## Calculated Fermi velocity and density of states near the Fermi level of crystals of two elements

Here we look at 12 crystals of two elements. Their Fermi velocity and density of states near the Fermi level, given in the table, come from calculations with LDA carried out in VASP 6.6.1. Note that the column for the mean atomic mass comes from the formula alone and not from the calculations.

| crystal | mean atomic mass (u) | mean Fermi velocity (×10⁵ m/s) | DOS within 0.2 eV of the Fermi level (states/eV per atom) |
|---|---|---|---|
| CdCu (Amm2) | 88 | 12.4 | 0.312 |
| AlAu2 (I4/mmm) | 140 | 11.6 | 0.234 |
| InAg2 (R3m) | 110 | 10.6 | 0.298 |
| Mg2Sb (antifluorite) | 57 | 7.8 | 0.651 |
| WP (WC type) | 107 | 6.9 | 0.372 |
| TiMo3 (P4/mmm) | 84 | 6.2 | 0.655 |
| Nb3Mo (Fm-3m) | 94 | 6.1 | 0.994 |
| ScRu (CsCl type) | 73 | 5.5 | 0.862 |
| ScCu (CsCl type) | 54 | 4.8 | 0.675 |
| NiO (rock salt) | 37 | 4.3 | 0.888 |
| HfB (Cmcm) | 95 | 4.0 | 0.600 |
| TiRh (P4/nmm) | 75 | 2.6 | 0.999 |

If we order the crystals by Fermi velocity, the density of states near the Fermi level mostly decreases along the list, so a higher Fermi velocity tends to come with a lower density of states near the Fermi level. One exception is Nb3Mo compared with HfB. Its Fermi velocity of 6.1 ×10⁵ m/s exceeds the 4.0 ×10⁵ m/s of HfB, while its density of states near the Fermi level of 0.994 states/eV per atom is higher than the 0.600 states/eV per atom of HfB.